CP2K calculations with optB88-vdW provided the mean nearest-neighbour distance, density and density of states near the Fermi level of the 9 crystals that contain indium in the table. The column of mean atomic mass depends only on the formula of each crystal, not on the calculations.

| crystal | mean nearest-neighbour distance (Å) | density (g/cm³) | DOS within 0.2 eV of the Fermi level (states/eV per atom) | mean atomic mass (u) |
|---|---|---|---|---|
| LaIn2 (Imma) | 3.12 | 7.03 | 0.8 | 123 |
| Al3In2As3N2 (R3m) | 2.27 | 4.61 | 0.1 | 56 |
| In3Pt2Sn (R3m) | 2.82 | 10.12 | 0.4 | 142 |
| YIn3 (Cu3Au type) | 3.29 | 7.13 | 0.4 | 108 |
| In4P3Cl3 (P-1) | 2.58 | 4.24 | 0.4 | 66 |
| AlInSb2N4 (P3m1) | 2.12 | 5.48 | 0.4 | 55 |
| Sc3InB (Pm-3m) | 2.53 | 4.25 | 1.1 | 52 |
| In2GeSnTe5 (R3m) | 2.98 | 6.00 | 0.3 | 118 |
| LiIn (R-3m) | 3.05 | 4.57 | 0.5 | 61 |

YIn3 has the largest mean nearest-neighbour distance in the table, 3.29 Å. The smallest value, 2.12 Å, belongs to AlInSb2N4. Where the mean nearest-neighbour distance is larger, the mean atomic mass is mostly higher too. YIn3 departs from this tendency: its mean nearest-neighbour distance is larger than that of In3Pt2Sn (3.29 Å against 2.82 Å), yet its mean atomic mass is lower (108 u against 142 u).